# Computed values of minimum direct gap, electron affinity and surface energy for films that contain oxygen

Listed below are 15 films that contain oxygen with their minimum direct gap, electron affinity and surface energy. The values were calculated in the unnamed code at the r2SCAN level.

```
crystal           crystal structure    film  minimum direct gap (eV)  electron affinity (eV)  surface energy (J/m²)
In2O3(010)                     Pbcn   8.3 Å                      0.8                    5.74                   1.57
HfSiO4(110)                I4_1/amd  11.7 Å                      5.2                    3.07                   1.51
TiO2(001)                  I4_1/amd  19.4 Å                      2.1                    4.70                   1.29
MgZn2O3(010)                   Imm2  19.6 Å                      2.1                    4.22                   1.17
CaLi2SiO4(100)                I-42m  10.0 Å                      4.4                    2.69                   1.15
Sr2TiO4(100)                 I4/mmm   7.7 Å                      3.1                    1.40                   1.11
In2Ge2O7(110)                  C2/m  10.5 Å                      2.6                    5.36                   0.97
LaNbO4(110)                    C2/c   4.9 Å                      4.8                    2.34                   0.95
AlInCu2O4(11-20)              P-3m1   7.8 Å                      0.5                    3.94                   0.91
Ti2GeSnO8(001)                 Immm   9.8 Å                      1.8                    5.64                   0.89
SrTa2O6(10-11)                P-31m  10.4 Å                      4.9                    2.58                   0.77
TiZnO3(0001)                    R-3   9.2 Å                      3.7                    3.03                   0.73
GeO2(101)                  P4_12_12   8.2 Å                      4.1                    4.85                   0.66
TaVO5(010)                   P2_1/m   3.7 Å                      2.3                    4.94                   0.60
ScPO4(100)                      I-4   5.7 Å                      5.4                    2.66                   0.40
```

Where the minimum direct gap was larger, the electron affinity was usually smaller. One counterexample was HfSiO4(110), whose minimum direct gap of 5.2 eV was larger than that of Sr2TiO4(100), at 3.1 eV. Its electron affinity, 3.07 eV, was nevertheless larger than the 1.40 eV found for Sr2TiO4(100). Of the crystals in the table, 3 contain germanium. Their electron affinity averaged 5.28 eV, whereas the others averaged 3.44 eV.